Worked example: elastic constant C44, minimum direct gap and volume per atom of crystals that contain chlorine

In this example, 7 crystals that contain chlorine are compared. Their elastic constant C44, minimum direct gap and volume per atom were calculated with rev-vdW-DF2, using CP2K. Unlike the other values, the mean atomic mass is not a calculated result. It is taken from the formula.

```
crystal      structure  C44 (GPa)  minimum direct gap (eV)  mean atomic mass (u)  volume per atom (Å³)
LiCl       zinc blende         13                      5.8                    21                20.590
CdCl2             R-3m          7                      3.2                    61                25.448
HgCl            I4/mmm          8                      2.7                   118                27.926
K2CuAsCl6        Fm-3m         15                      1.5                    43                24.799
AgCl       zinc blende          1                      1.1                    72                26.998
K3BaSe2Cl       P4/mmm          6                      0.6                    64                39.605
CuCl       zinc blende          8                      0.3                    49                19.607
```

For K2CuAsCl6, the elastic constant C44 is highest in the table, at 15 GPa. For AgCl, it is lowest, at 1 GPa. When the crystals are compared in pairs, the one with the higher mean atomic mass usually has the lower elastic constant C44. The trend does not hold everywhere. Compared with K3BaSe2Cl, HgCl has a higher mean atomic mass (118 u against 64 u), but its elastic constant C44 is higher (8 GPa against 6 GPa).